The table below lists the formation energy, band gap and volume per atom of 6 crystals of space group Cmc2_1, calculated with r2SCAN in VASP.

| crystal | formation energy (eV/atom) | band gap (eV) | volume per atom (Å³) |
|---|---|---|---|
| Pd3PtGe4 | −0.45 | 0.00 | 16.211 |
| Zr2NiPtSi4 | −0.50 | 0.00 | 15.870 |
| MoP2 | −0.56 | 0.00 | 14.751 |
| Mg3Ti2O7 | −3.18 | 3.30 | 10.062 |
| Mg3Zr2O7 | −3.30 | 4.91 | 11.346 |
| Mg3Hf2O7 | −3.38 | 5.31 | 11.152 |

In most cases, the crystals whose band gap is larger are those whose formation energy is lower.